This table gives minimum direct gap, electron affinity and ionisation energy for 9 films that contain tellurium. The values are not measured. They were calculated with PBEsol, using GPAW. The crystal structures were relaxed beforehand with a different method, LDA.

| crystal | crystal structure | film | minimum direct gap (eV) | electron affinity (eV) | ionisation energy (eV) |
|---|---|---|---|---|---|
| YBiTeO2(100) | I4mm | 3.9 Å | 1.747 | 2.752 | 4.499 |
| InCuTe2(110) | I-42d | 4.3 Å | 1.123 | 3.675 | 4.634 |
| Sb4Te3S3(010) | C2/m | 4.1 Å | 1.321 | 3.343 | 4.635 |
| ZnHg2Te2Se(010) | – | 13 Å, Se at the surface | 0.503 | 4.510 | 5.013 |
| ZnHg2Te2S(010) | – | 13 Å, S at the surface | 0.305 | 4.781 | 5.086 |
| CdTe(110) | zinc blende | 4.5 Å | 2.000 | 3.322 | 5.323 |
| Cd2TeS(11-20) | P3m1 | 6.5 Å | 1.796 | 3.839 | 5.635 |
| Cd2TeSe(11-20) | P3m1 | 4.4 Å | 2.219 | 3.448 | 5.667 |
| Cs2TeCl6(111) | Fm-3m | 17.4 Å | 2.465 | 3.752 | 6.133 |

When the crystals are compared by ionisation energy, those with a higher ionisation energy mostly also have a larger minimum direct gap. Compare ZnHg2Te2S(010) and YBiTeO2(100). ZnHg2Te2S(010) has the higher ionisation energy, 5.086 eV against 4.499 eV. Its minimum direct gap, however, is smaller: 0.305 eV against 1.747 eV.